The table below lists the band gaps of 8 crystals that contain zirconium, as I calculated them with LDA in PySCF 2.15.1. All calculations start from structures that I relaxed earlier with PBE+D3(BJ). No calculation was needed for the mean atomic mass, since the formula fixes it. The band gaps here come from LDA, which usually gives smaller values than measurements do.

| crystal | structure | band gap (eV) | mean atomic mass (u) |
|---|---|---|---|
| ZrTe2 | Pa-3 | 0.0 | 115 |
| ZrSn2Te3Se3 | P3m1 | 0.0 | 105 |
| ZrSe2 | Pa-3 | 0.0 | 83 |
| ZrHfSn3Se5S5 | P3m1 | 0.3 | 79 |
| ZrHf2S6 | P-3m1 | 0.6 | 71 |
| ZrHfS4 | P-3m1 | 0.6 | 66 |
| Zr2SeS3 | P3m1 | 0.4 | 60 |
| Zr2BrN2Cl | Pmm2 | 1.7 | 54 |

In most pairs of crystals, the one with the larger band gap has the lower mean atomic mass. One deviation concerns ZrHf2S6 and Zr2SeS3: with 0.6 eV against 0.4 eV, ZrHf2S6 has the larger band gap, yet its mean atomic mass, 71 u, is higher than the 60 u of Zr2SeS3. I split the table into the 4 crystals that contain selenium and the others. The mean band gap is 0.2 eV for the first group and 0.7 eV for the second.